# Density of states near the Fermi level and maximum shift of a host atom of point defects in crystals that contain sulfur

The table below lists the density of states near the Fermi level and maximum shift of a host atom of 9 point defects in crystals that contain sulfur. I calculate all values with r2SCAN+rVV10 in VASP.

```
crystal      crystal structure                                                       defect  DOS within 0.4 eV of the Fermi level (states/eV per atom)  max. shift of a host atom (Å)
Nb2WMoS8                  Pmm2             Mo-on-S antisite (site 4 of 4), cell of 24 atoms                                                      0.432                           0.17
TaWSe2S2                  P3m1                                 Ta vacancy, cell of 23 atoms                                                      0.246                           0.16
ZrTiSe2S2                P-3m1                                 Se vacancy, cell of 23 atoms                                                      0.486                           0.02
TiMo3Se4S4                Pmm2  Mo-on-Se antisite (next to 2 Mo and 1 Ti), cell of 24 atoms                                                      0.273                           0.13
NbW2SnS8                 P-6m2                                  W vacancy, cell of 35 atoms                                                      0.252                           0.32
Pt3Te2Se2S2               P3m1            Pt-on-Te antisite (site 2 of 2), cell of 36 atoms                                                      0.244                           0.25
TaWTeS3                   P3m1                             S interstitial, cell of 25 atoms                                                      0.521                           0.41
PtSeS                     P3m1            Se-on-Pt antisite (next to 6 S), cell of 36 atoms                                                      0.109                           0.15
Pt3Se4S2                  C2/m                           Pt-on-S antisite, cell of 27 atoms                                                      0.188                           0.62
```

The Se vacancy in ZrTiSe2S2 has the smallest maximum shift of a host atom, 0.02 Å, and the Pt-on-S antisite in Pt3Se4S2 the largest, 0.62 Å. Sorting by maximum shift of a host atom does not bring the density of states near the Fermi level into any clear order in this set.